# Table of ionisation energy, mean nearest-neighbour distance and minimum direct gap: sheets that contain tin

The table lists the ionisation energy, mean nearest-neighbour distance and minimum direct gap of 11 sheets that contain tin, calculated with PBE+D3(BJ) in the unnamed plane-wave code.

```
crystal                            form  ionisation energy (eV)  mean nearest-neighbour distance (Å)  minimum direct gap (eV)
ZnSn2O3                        2 layers                   4.859                                 2.08                      1.6
MgSn2O3                        2 layers                   4.115                                 2.11                      0.8
Sn2PbO3                        2 layers                   4.118                                 2.22                      1.9
SnO                            5 layers                   4.167                                 2.24                      1.8
BaSnF4                         2 layers                   5.578                                 2.34                      3.4
PtSn2Se2S4                 single layer                   6.206                                 2.49                      1.7
ZrSnS4                         3 layers                   6.545                                 2.56                      0.9
SnS2        parallel, S over a deeper S                   6.736                                 2.58                      1.7
ZrTiSnSe6                  single layer                   5.565                                 2.61                      0.5
Sn3Se2S4                   single layer                   6.442                                 2.61                      1.5
SnSe2                          2 layers                   5.928                                 2.73                      0.9
```

The ionisation energy ranges from 4.115 eV for MgSn2O3 to 6.736 eV for SnS2. The ionisation energy and the mean nearest-neighbour distance mostly rise together across the table. PtSn2Se2S4 and ZrTiSnSe6 run against this tendency: PtSn2Se2S4 has the higher ionisation energy (6.206 eV against 5.565 eV), yet its mean nearest-neighbour distance is smaller, 2.49 Å against 2.61 Å. Split by whether they contain oxygen, the crystals differ in mean ionisation energy: 4.315 eV for those 4, 6.143 eV for the others.